## Values of longitudinal speed of sound and elastic constant C11 for crystals that contain scandium

The table below holds the longitudinal speed of sound and elastic constant C11 of 12 crystals that contain scandium. All values were calculated with SevenNet-l3i5 in SevenNet 0.13.0.

```
crystal,structure,longitudinal speed of sound (km/s),C11 (GPa)
Sc2AlN3,P-3m1,9.031,370
Sc2TiAlO6,P4/mmm,8.589,306
Sc2AlGaO6,P-6m2,8.376,288
YSc2N3,I4/mmm,8.359,337
Sc2InN3,I4/mmm,7.622,345
Sc3GaN4,P-43m,7.408,188
ScGa3O6,R3,7.129,315
Sc2Sn2O7,Fd-3m,7.126,333
ScGaCuO4,R3m,6.719,238
Ca2Sc2As2C,P-6m2,5.588,97
BaSc2Si2O8,P-3,5.571,102
Sc2GaInSe6,R3,3.257,77
```

Crystals with a higher elastic constant C11 tend to have a higher longitudinal speed of sound as well. The tendency does not hold for Sc2InN3 and Sc2TiAlO6: the elastic constant C11 of Sc2InN3 is higher (345 GPa against 306 GPa), but its longitudinal speed of sound, 7.622 km/s, is lower than that of Sc2TiAlO6, 8.589 km/s.